Table of Young's modulus, Poisson's ratio and minimum optical phonon frequency for crystals that contain vanadium

Unnamed-code calculations at the PBEsol level gave the Young's modulus, Poisson's ratio and minimum optical phonon frequency of the 11 crystals that contain vanadium listed here.

| crystal | Young's modulus (GPa) | Poisson's ratio | min. optical phonon at Γ (cm⁻¹) |
|---|---|---|---|
| VMoN2 (Pmm2) | 597.5 | 0.230 | 236 |
| TaNbV2C4 (P4/mmm) | 531.3 | 0.225 | 124 |
| HfVWC3 (P3m1) | 486.4 | 0.241 | 101 |
| TiV2C2 (R-3m) | 354.1 | 0.253 | 165 |
| KBaV2O6 (Fm-3m) | 310.8 | 0.232 | −147 |
| VMo3 (Fm-3m) | 297.5 | 0.312 | 225 |
| ZrV2C (Cmcm) | 288.9 | 0.267 | 155 |
| V2Mo (cubic Laves) | 217.5 | 0.342 | 186 |
| LuYV2O8 (I-4) | 163.9 | 0.327 | 126 |
| VSnO4 (Pmn2_1) | 109.2 | 0.232 | 47 |
| MgVO3 (Cmcm) | 94.4 | 0.364 | 90 |

The Poisson's ratio ranges from 0.225 for TaNbV2C4 to 0.364 for MgVO3. Crystals with a higher Young's modulus mostly have a lower Poisson's ratio. Compare VMo3 and VSnO4: the Young's modulus is 297.5 GPa against 109.2 GPa, the Poisson's ratio 0.312 against 0.232, so VMo3 combines a higher Young's modulus with a Poisson's ratio that is higher. Averaged over the 4 crystals that contain carbon, the Poisson's ratio is 0.246. The remaining crystals average 0.291. A negative frequency in the table denotes an imaginary mode, so the structure is not stable in this form.